Calculated net spin moment per atom and density of states near the Fermi level, films that contain nickel

Here we collect net spin moment per atom and density of states near the Fermi level of 11 films that contain nickel, each value calculated with LDA using FLEUR MaX-R8.1. We take structures that were relaxed beforehand with PBE, not with the method of these calculations.

```
crystal       crystal structure                    film  net moment per atom (μB)  DOS within 0.2 eV of the Fermi level (states/eV per atom)
MnAl2Ni(110)             P4/mmm                   9.9 Å                     0.594                                                        0.6
Al2CoNi(110)             P4/mmm                   6.1 Å                     0.000                                                        0.7
FeNi(110)                P4/mmm                  10.7 Å                     1.660                                                        1.0
Fe2CoNi(001)               Cmcm                   8.2 Å                     1.958                                                        1.0
Ni2H(11-20)                R-3m                   6.4 Å                     0.229                                                        1.3
Ni2CuPt(100)                  –  9 Å, Cu at the surface                     0.367                                                        1.5
NiRu3(10-10)                  –  9 Å, Ni at the surface                     0.000                                                        1.6
Ni2PdPt(100)                  –  9 Å, Pd at the surface                     0.519                                                        1.8
NiPt(100)                     –  9 Å, Pt at the surface                     0.532                                                        1.8
NiPd(11-20)                R-3m                   8.1 Å                     0.528                                                        1.9
Ni2PtRu(100)                  –  9 Å, Ru at the surface                     0.476                                                        2.0
```

The density of states near the Fermi level and the net spin moment per atom vary here without any clear connection.